# Computed values of bulk modulus and Young's modulus for crystals that contain arsenic

For 10 crystals that contain arsenic, the bulk modulus and Young's modulus were calculated with vdW-DF-cx using SIESTA. The results are collected in the following table.

```json
[
  {"crystal": "Ga4AsN3", "structure": "P-43m", "bulk modulus (GPa)": 119, "Young's modulus (GPa)": 168.0},
  {"crystal": "ScPdAs", "structure": "half-Heusler", "bulk modulus (GPa)": 110, "Young's modulus (GPa)": 105.1},
  {"crystal": "InAs", "structure": "rock salt", "bulk modulus (GPa)": 68, "Young's modulus (GPa)": 73.5},
  {"crystal": "AlGa2As3", "structure": "I-4m2", "bulk modulus (GPa)": 67, "Young's modulus (GPa)": 99.8},
  {"crystal": "GaAs", "structure": "zinc blende", "bulk modulus (GPa)": 66, "Young's modulus (GPa)": 99.6},
  {"crystal": "In2AsP", "structure": "P-4m2", "bulk modulus (GPa)": 59, "Young's modulus (GPa)": 69.8},
  {"crystal": "In2CdSiAs4", "structure": "I-42m", "bulk modulus (GPa)": 56, "Young's modulus (GPa)": 68.2},
  {"crystal": "InAs", "structure": "zinc blende", "bulk modulus (GPa)": 54, "Young's modulus (GPa)": 65.5},
  {"crystal": "GaIn3Sb2As2", "structure": "R3m", "bulk modulus (GPa)": 48, "Young's modulus (GPa)": 54.0},
  {"crystal": "RbSr3AsSe2", "structure": "P4/mmm", "bulk modulus (GPa)": 34, "Young's modulus (GPa)": 46.3}
]
```

- The highest bulk modulus in the table belongs to Ga4AsN3, at 119 GPa. The lowest belongs to RbSr3AsSe2, at 34 GPa.
- Crystals with a higher Young's modulus tend to have a higher bulk modulus as well.
- The tendency does not hold for AlGa2As3 and InAs (rock salt). Although the Young's modulus of AlGa2As3 is higher (99.8 GPa, compared with 73.5 GPa), its bulk modulus of 67 GPa is lower than the 68 GPa of InAs (rock salt).